**Comparing density, volume per atom, density of states near the Fermi level and lattice parameter c in crystals with the hcp structure**

Here we have 10 crystals with the hcp structure, and for each one the table lists the density, volume per atom, density of states near the Fermi level and lattice parameter c, all calculated with TPSS in VASP 6.6.1.

| crystal | density (g/cm³) | volume per atom (Å³) | DOS within 0.2 eV of the Fermi level (states/eV per atom) | c (Å) |
|---|---|---|---|---|
| Ru | 12.340 | 13.600 | 0.79 | 4.29 |
| Rh | 12.324 | 13.866 | 1.67 | 4.36 |
| Cr | 7.483 | 11.539 | 1.45 | 4.42 |
| Ir | 22.172 | 14.396 | 1.21 | 4.44 |
| Hf | 13.498 | 21.957 | 0.78 | 5.02 |
| Ta | 16.321 | 18.410 | 1.30 | 5.08 |
| Nb | 8.399 | 18.369 | 1.38 | 5.19 |
| Sn | 7.328 | 26.900 | 0.53 | 5.34 |
| Y | 4.561 | 32.368 | 1.95 | 5.65 |
| La | 6.352 | 36.313 | 1.80 | 6.06 |

Nothing in the table has a volume per atom above that of La, 36.313 Å³, or below that of Cr, 11.539 Å³. Broadly, crystals with a larger volume per atom also have a larger lattice parameter c, though not every pair follows this. One exception is Hf against Nb: Hf has the larger volume per atom (21.957 Å³ against 18.369 Å³), yet its lattice parameter c is smaller, 5.02 Å against 5.19 Å.